**Table of minimum direct gaps for crystals of space group Cm**

The following table gives the minimum direct gaps of 19 crystals of space group Cm. The values are results of HSEsol calculations carried out in VASP. Before these calculations, all structures were relaxed with PBEsol. Unlike the other quantities, the mean atomic mass requires no calculation beyond the formula.

```
crystal      minimum direct gap (eV)  mean atomic mass (u)
Sc2HfSiO7                        6.6                    37
Y2HfSiO7                         6.3                    45
NaLi7O4                          5.9                    11
Zr3GeO8                          5.6                    40
Sc2GaInO6                        4.4                    37
Ti3GeO8                          4.2                    29
MgZn3S4                          3.5                    44
Sc2GaBiO6                        3.4                    46
Mg6Te5Se                         3.0                    72
Sc2AlInN4                        2.6                    36
Y2ScGaN4                         2.3                    44
Sc2InBN4                         1.9                    34
GaIn3N4                          1.0                    59
Ga2In4As3P3                      0.9                    76
AlIn5As6                         0.7                    88
AlIn4Sb2P3                       0.6                    82
Ge3TeSeS                         0.6                    76
Ge5Te2Se2S                       0.5                    81
GeAs2Te2S2                       0.3                    77
```

On the whole, the mean atomic mass is lower where the minimum direct gap is larger. Y2HfSiO7 and Sc2InBN4 do not fit the pattern. With 6.3 eV, Y2HfSiO7 has a larger minimum direct gap than Sc2InBN4 with 1.9 eV, yet the mean atomic mass of Y2HfSiO7 (45 u) is higher than that of Sc2InBN4 (34 u).